**Computed volume per atom, Drude plasma energy and formation energy for crystals of four elements**

Calculations with PBEsol in GPAW supply the volume per atom, Drude plasma energy and formation energy of 7 crystals of four elements, which the following table sets side by side.

```
crystal    structure  volume per atom (Å³)  Drude plasma energy (eV)  formation energy (eV/atom)
ZrHfCN          P3m1                 12.07                      4.45                       −1.32
NbVCN            R3m                  9.80                      5.21                       −0.86
NbVCS            R3m                 12.38                      4.03                       −0.82
TaMoCN           R3m                 10.62                      5.64                       −0.55
LaNi2B2C      I4/mmm                 11.40                      4.69                       −0.47
TaWSi2Ge2       Amm2                 14.65                      4.36                       −0.30
TiNbAlW         P4mm                 16.13                      2.90                       −0.23
```

No crystal here has a Drude plasma energy above that of TaMoCN, 5.64 eV, and none falls below that of TiNbAlW, 2.90 eV. Crystals with a larger volume per atom mostly have a lower Drude plasma energy. Compare TaMoCN with NbVCN. The volume per atom is larger for TaMoCN, 10.62 Å³ against 9.80 Å³, and still the Drude plasma energy of TaMoCN is higher: 5.64 eV against 5.21 eV. Among the crystals, 3 contain nitrogen. Their mean Drude plasma energy is 5.10 eV, against 4.00 eV for all the others.